For 12 crystals of space group Imm2 that contain sulfur, the formation energy, Poisson's ratio and Young's modulus were computed at the PBEsol level with VASP. The table gives the results. The mean atomic mass column is computed from the chemical formula alone.

| crystal | formation energy (eV/atom) | mean atomic mass (u) | Poisson's ratio | Young's modulus (GPa) |
|---|---|---|---|---|
| Mg3Se2S | -1.277 | 44 | 0.358 | 44 |
| NaLi5S3 | -1.276 | 17 | 0.241 | 59 |
| Mg3TeSeS | -1.121 | 52 | 0.362 | 38 |
| CaZn2SeS2 | -1.068 | 52 | 0.406 | 30 |
| Al2Se2S | -0.879 | 49 | 0.231 | 50 |
| BeCd2SeS2 | -0.697 | 63 | 0.333 | 66 |
| Zn5TeSe2S2 | -0.646 | 68 | 0.310 | 77 |
| Ga2Se2S | -0.594 | 66 | 0.232 | 53 |
| Zn3Hg2SeS4 | -0.523 | 80 | 0.347 | 64 |
| Cd3TeSeS | -0.496 | 96 | 0.365 | 41 |
| Cd2HgSeS2 | -0.459 | 95 | 0.372 | 45 |
| CdHg2S3 | -0.321 | 102 | 0.377 | 45 |

- The Young's modulus is highest for Zn5TeSe2S2 at 77 GPa and lowest for CaZn2SeS2 at 30 GPa.
- The table shows a tendency for the Poisson's ratio to drop as the Young's modulus rises.
- An exception appears between BeCd2SeS2 (Young's modulus 66 GPa, Poisson's ratio 0.333) and Al2Se2S (Young's modulus 50 GPa, Poisson's ratio 0.231). The Young's modulus is higher for BeCd2SeS2, but its Poisson's ratio is higher.
- CdHg2S3 and Mg3TeSeS do not follow the tendency either. CdHg2S3 reaches the higher Young's modulus of the two (45 GPa against 38 GPa), yet its Poisson's ratio (0.377) is higher than that of Mg3TeSeS (0.362).